### Mean nearest-neighbour distance, minimum direct gap and maximum zone-centre phonon frequency without LO shift across a set of crystals of two elements

We calculated the mean nearest-neighbour distance, minimum direct gap and maximum zone-centre phonon frequency without LO shift of 12 crystals of two elements with HSE06, running the calculations in the unnamed plane-wave code. The table gathers the results.

```
crystal	structure	mean nearest-neighbour distance (Å)	minimum direct gap (eV)	max. phonon at Γ, no LO shift (cm⁻¹)
GeO2	Pbcn	1.864	4.064	834.2
WO3	P4/nmm	1.807	1.770	1077.9
ZnS	P6_3mc	2.349	3.308	343.3
ZrO2	P4_2/mnm	2.099	5.277	786.6
BP	zinc blende	1.959	4.353	842.3
Si3N4	P6_3/m	1.730	6.023	1078.0
ZrS2	Fd-3m	2.564	1.242	333.3
Ga2Se3	I4_1md	2.386	2.741	306.9
TiO2	P4_2/mnm	1.938	3.440	828.8
HgTe	P3_221	2.695	1.502	182.8
ZnS	rock salt	2.539	3.408	73.8
CaC2	C2/m	1.684	4.137	1966.4
```

In this table, maximum zone-centre phonon frequency without LO shift and mean nearest-neighbour distance tend to pull against each other, with a higher maximum zone-centre phonon frequency without LO shift in most cases pairing with a smaller mean nearest-neighbour distance. Not every pair follows this rule. BP has a higher maximum zone-centre phonon frequency without LO shift than GeO2 (842.3 cm⁻¹ against 834.2 cm⁻¹), yet its mean nearest-neighbour distance is larger: 1.959 Å against 1.864 Å.